We calculate the formation energy and mean nearest-neighbour distance of 19 crystals of four elements with PBE in VASP, and the following table reports the results.

```
crystal      structure  formation energy (eV/atom)  mean nearest-neighbour distance (Å)
AlInSb2N4         P3m1                        0.20                                2.099
Al8SiGe2C3          Cm                        0.12                                2.165
Ni2Cu3PtIr3       P31m                        0.04                                2.600
ZrHfIn2Si2       P-3m1                        0.02                                2.824
Ga7Sb3AsP3          R3                       -0.26                                2.461
K2PH4N              Pm                       -0.31                                1.632
Al5Sb2AsP2          C2                       -0.38                                2.463
Hf2PtWSi4           Pm                       -0.46                                2.518
YAlInN3           Imm2                       -0.70                                2.192
HfTi3Al2C2        P3m1                       -0.72                                2.331
NaMn2InS4        I-42m                       -0.73                                2.451
KTeSeO6           Imma                       -0.94                                2.057
Cs2LiInI6       P4/mmm                       -1.14                                3.164
Hf5P2CN2            Cm                       -1.20                                2.291
Sc4Al2GaN7         R3m                       -1.38                                2.164
KSbP2O8            R-3                       -2.01                                1.703
BaTiSO2           Pmm2                       -2.50                                2.195
CaZrSeO2          Amm2                       -2.51                                2.371
La2YScO6            R3                       -3.50                                2.202
```

AlInSb2N4 shows the highest formation energy in the table (0.20 eV/atom), while La2YScO6 shows the lowest (-3.50 eV/atom). In this table the mean nearest-neighbour distance and the formation energy show no clear relation.

The mean formation energy is -2.29 eV/atom among the 5 crystals that contain oxygen and -0.49 eV/atom among the others. The mean nearest-neighbour distance hardly separates YAlInN3 from La2YScO6 (2.192 Å against 2.202 Å), but the formation energy does: -0.70 eV/atom for YAlInN3, -3.50 eV/atom for La2YScO6.